Here are 17 crystals of space group R3m with their densities. None of these numbers were measured. They come from WC calculations run in SIESTA. Unlike the other values, the mean atomic mass is fixed by the formula alone.

```
crystal     density (g/cm³)  mean atomic mass (u)
Al2AsP                 3.01                 39.96
CsClO3                 3.83                 43.27
AlGaAsP                3.84                 50.65
RbBrO3                 4.19                 42.67
CdZnS2                 4.53                 60.48
Ga2AsP                 4.67                 61.34
AlIn6As3P4             4.83                 76.04
In2AsP                 5.10                 83.88
InAlN2                 5.38                 42.45
Zn5Hg2SeS6             5.48                 71.39
Ga3InSb4               5.49                101.38
Ge4SnTe4S              5.94                 95.17
BaTiO3                 6.06                 46.64
CdHgTeSe               6.71                129.89
SnPbTeSe               7.27                133.12
Zr2TaNb2N5             9.26                 61.92
ScIn3Pt2               9.95                129.93
```

Crystals with a higher mean atomic mass mostly have a higher density as well. The rule is not strict, though. AlIn6As3P4 and BaTiO3 go against the trend. The mean atomic mass is 76.04 u for AlIn6As3P4 and 46.64 u for BaTiO3. But the density is 4.83 g/cm³ for AlIn6As3P4 and 6.06 g/cm³ for BaTiO3, so it is lower for AlIn6As3P4.

Why is AlIn6As3P4 less dense than BaTiO3, when its atoms are heavier? They take up more room: 26.2 Å³ per atom against 12.8 Å³. That extra room more than makes up for the extra mass. Ga3InSb4 and Zr2TaNb2N5 also go against the trend. Ga3InSb4 has the higher mean atomic mass, 101.38 u against 61.92 u. Yet its density is lower, at 5.49 g/cm³ against 9.26 g/cm³. More room per atom explains the result. At 30.6 Å³, the atoms of Ga3InSb4 have more space than those of Zr2TaNb2N5, at 11.1 Å³. This outweighs their greater mass and makes Ga3InSb4 the less dense crystal.